Computed volume per atom, formation energy and density of states near the Fermi level for crystals that contain thorium

We calculated the volume per atom, formation energy and density of states near the Fermi level of 8 crystals that contain thorium. The calculations used r2SCAN+SOC and were run in the unnamed plane-wave code.

| crystal | structure | volume per atom (Å³) | formation energy (eV/atom) | DOS within 0.2 eV of the Fermi level (states/eV per atom) |
|---|---|---|---|---|
| Th3Al2 | P4/mbm | 27.54 | -0.28 | 1.12 |
| ThIr5 | P6/mmm | 17.62 | -0.47 | 1.05 |
| Th3Si2 | P4/mbm | 25.67 | -0.70 | 0.77 |
| ThAs2 | P4/nmm | 24.21 | -1.22 | 0.33 |
| ThCu2Pb2 | P4/nmm | 22.08 | -0.13 | 0.29 |
| ThCu2Ge2 | P4/nmm | 17.55 | -0.52 | 0.26 |
| ThCu2Sn2 | P4/nmm | 20.76 | -0.37 | 0.25 |
| ThCu2Si2 | P4/nmm | 16.55 | -0.56 | 0.25 |

As a tendency, the density of states near the Fermi level is higher in crystals whose volume per atom is larger. ThAs2 and ThIr5 break the tendency. With 24.21 Å³, ThAs2 has a larger volume per atom than ThIr5, which has 17.62 Å³. Yet the density of states near the Fermi level of ThAs2, 0.33 states/eV per atom, is lower than that of ThIr5, 1.05 states/eV per atom. ThIr5 and ThCu2Ge2 are close in volume per atom, at 17.62 Å³ and 17.55 Å³. In density of states near the Fermi level they are far apart, at 1.05 states/eV per atom and 0.26 states/eV per atom.